The table below lists the work function and mean nearest-neighbour distance of 12 films that contain ruthenium, all calculated with PBEsol in GPAW.

\begin{tabular}{lrrrr}
\hline
crystal & crystal structure & film & work function (eV) & mean nearest-neighbour distance (Å) \\
\hline
Ru2B3(10-10) & P6\_3/mmc & 10.0 Å & 5.10 & 2.0044 \\
NiRuSi4(101) & P4/mmm & 12.7 Å & 5.04 & 2.3118 \\
NiRuSi2(001) & P2\_1 & 4.6 Å & 4.51 & 2.3572 \\
Ru2AsP(010) & Pmn2\_1 & 11.2 Å & 4.67 & 2.3811 \\
NiRuGe2(001) & P2\_1 & 14.2 Å & 4.55 & 2.3947 \\
CoNi2CuRu(001) & – & 12 Å, Ru at the surface & 5.06 & 2.4397 \\
Al4CuRu(100) & P2\_1/m & 4.1 Å & 4.49 & 2.4440 \\
Al2CuRu(110) & Cmme & 4.3 Å & 4.72 & 2.4801 \\
CoRu(0001) & – & 8 Å, Co at the surface & 4.78 & 2.4971 \\
NiRu3(110) & Pmmm & 6.5 Å & 5.16 & 2.5423 \\
Ru2W4Mo3(001) & – & 14 Å, Ru at the surface & 4.47 & 2.6317 \\
Rh2Ru3(111) & – & 11 Å, Rh at the surface & 5.05 & 2.6355 \\
\hline
\end{tabular}

Rh2Ru3(111) has the largest mean nearest-neighbour distance in the table, at 2.6355 Å, and Ru2B3(10-10) the smallest, at 2.0044 Å. There is no clear trend linking mean nearest-neighbour distance and work function among these crystals.